For 9 lithium-doped crystals, the substitution energy, distance to the site's neighbours and change in volume per atom given here were computed at the r2SCAN level using the unnamed code.

| crystal | crystal structure | defect | substitution energy (eV) | mean distance to neighbours (Å) | change in volume (%) |
|---|---|---|---|---|---|
| Mg2Ge | antifluorite | Li-doped, cell of 48 atoms | 0.02 | 2.7782 | -0.165 |
| Cu2ZnSnSe4 | I-42m | Li-doped, cell of 32 atoms | -0.09 | 2.4704 | -1.653 |
| Ca3As2P | P-62m | Li-doped, cell of 36 atoms | 2.05 | 2.9772 | -0.755 |
| Ag2SeO4 | Fddd | Li-doped, cell of 28 atoms | -3.24 | 2.4005 | -2.490 |
| InN | wurtzite | Li-doped, cell of 36 atoms | 2.97 | 2.1700 | -0.682 |
| B | R-3m | Li-doped, cell of 48 atoms | 4.02 | 2.0548 | 0.470 |
| AuSn | NiAs type | Li-doped, cell of 32 atoms | -0.47 | 2.8234 | -0.612 |
| Cu5AgSn2 | Pmm2 | Li-doped, cell of 32 atoms | -0.82 | 2.8264 | -0.836 |
| W | bcc | Li-doped, cell of 32 atoms | 1.63 | 2.7481 | -0.591 |

The substitution energies range from -3.24 eV for Li-doped Ag2SeO4 to 4.02 eV for Li-doped B. In general, the change in volume per atom rises with the substitution energy, though not in every case. The trend does not hold for Li-doped InN and Li-doped Mg2Ge. Although the substitution energy of Li-doped InN is higher (2.97 eV compared with 0.02 eV), its change in volume per atom of -0.682 % is smaller than the -0.165 % of Li-doped Mg2Ge. A second departure is seen for Li-doped Ca3As2P relative to Li-doped AuSn: the substitution energy of Li-doped Ca3As2P is higher, 2.05 eV versus -0.47 eV, whereas its change in volume per atom is smaller, -0.755 % versus -0.612 %.

Only neutral defects are treated, and the energies assume that atoms are exchanged with the pure elements.